The minimum optical phonon frequency, shear modulus and formation energy of crystals of space group P2_1/m

Below are 14 crystals of space group P2_1/m with their minimum optical phonon frequency, shear modulus and formation energy, each calculated with PET-MAD-S 1.6 using UPET 0.3.1.

```
crystal   min. optical phonon at Γ (cm⁻¹)  shear modulus (GPa)  formation energy (eV/atom)
CuAg2Sn                                62                21.48                      0.0684
Ge2SnN4                                79                58.86                     -0.0246
Al2CuAu                                60                40.62                     -0.2228
PdPtSiGe                               62                60.15                     -0.5245
ZrVSi2                                159                99.35                     -0.6239
Ti3PtSi4                               45                59.14                     -0.6335
TiIrSi2                                90                70.67                     -0.6418
HfTaSi2                               114               107.53                     -0.6813
Ti2SiGe                                86                79.60                     -0.7115
PtIrSi2                                63                96.17                     -0.7701
ZrHfSi2                               113                90.34                     -0.9230
Ba2ZnAsN                               58                25.66                     -0.9717
Cs2HfS3                                37                10.79                     -1.7026
CaPbF4                                 57                22.23                     -3.3923
```

The formation energy spans from -3.3923 eV/atom for CaPbF4 to 0.0684 eV/atom for CuAg2Sn. The minimum optical phonon frequency and the formation energy do not show any clear connection across these crystals.